Substitution energy, change in volume per atom and distance to the site's neighbours for a set of bismuth-doped crystals

The table lists the substitution energy, change in volume per atom and distance to the site's neighbours of 14 bismuth-doped crystals. All values were calculated with PET-MAD-S 1.6 in UPET 0.3.1.

<table>
<tr><th>crystal</th><th>crystal structure</th><th>defect</th><th>substitution energy (eV)</th><th>change in volume (%)</th><th>mean distance to neighbours (Å)</th></tr>
<tr><td>Co2CuS4</td><td>spinel</td><td>Bi-doped, cell of 28 atoms</td><td>1.683</td><td>5.896</td><td>2.5531</td></tr>
<tr><td>Al</td><td>fcc</td><td>Bi-doped, cell of 36 atoms</td><td>1.648</td><td>3.501</td><td>2.9965</td></tr>
<tr><td>MoP</td><td>WC type</td><td>Bi-doped, cell of 36 atoms</td><td>5.627</td><td>3.311</td><td>2.6518</td></tr>
<tr><td>WSiGe</td><td>I4mm</td><td>Bi-doped, cell of 27 atoms</td><td>3.276</td><td>3.294</td><td>2.7800</td></tr>
<tr><td>SiGe3</td><td>R3m</td><td>Bi-doped, cell of 28 atoms</td><td>1.286</td><td>2.922</td><td>2.6941</td></tr>
<tr><td>CaMg7Si4</td><td>P-43m</td><td>Bi-doped, cell of 24 atoms</td><td>1.745</td><td>2.731</td><td>2.8573</td></tr>
<tr><td>Si2GeC</td><td>P3m1</td><td>Bi-doped, cell of 36 atoms</td><td>2.869</td><td>2.337</td><td>2.5225</td></tr>
<tr><td>ZrHfCN</td><td>P4/mmm</td><td>Bi-doped, cell of 32 atoms</td><td>6.691</td><td>2.198</td><td>2.4419</td></tr>
<tr><td>Cu2HgSnTe4</td><td>I-42m</td><td>Bi-doped, cell of 32 atoms</td><td>0.951</td><td>1.872</td><td>3.0390</td></tr>
<tr><td>Mg4P2Se</td><td>P4/mmm</td><td>Bi-doped, cell of 28 atoms</td><td>1.071</td><td>1.358</td><td>2.8572</td></tr>
<tr><td>Cs2SnI6</td><td>Fm-3m</td><td>Bi-doped, cell of 36 atoms</td><td>0.299</td><td>1.184</td><td>3.0852</td></tr>
<tr><td>Cu3AuSn4</td><td>P2/m</td><td>Bi-doped, cell of 32 atoms</td><td>0.270</td><td>0.872</td><td>2.8283</td></tr>
<tr><td>ZrSiC2</td><td>P6_3mc</td><td>Bi-doped, cell of 32 atoms</td><td>4.477</td><td>0.751</td><td>2.1926</td></tr>
<tr><td>TaCu3Te4</td><td>P-43m</td><td>Bi-doped, cell of 32 atoms</td><td>1.488</td><td>−0.244</td><td>2.6995</td></tr>
</table>

The table shows a trend. Where the substitution energy is higher, the distance to the site's neighbours is mostly smaller. One exception is Bi-doped CaMg7Si4. It has a higher substitution energy than Bi-doped SiGe3 (1.745 eV against 1.286 eV), but its distance to the site's neighbours is larger (2.8573 Å against 2.6941 Å). Bi-doped Cs2SnI6 has the largest distance to the site's neighbours in the table, 3.0852 Å. Bi-doped ZrSiC2 has the smallest distance to the site's neighbours, 2.1926 Å.

Only neutral defects are included. The energies assume exchange of atoms with the pure elements.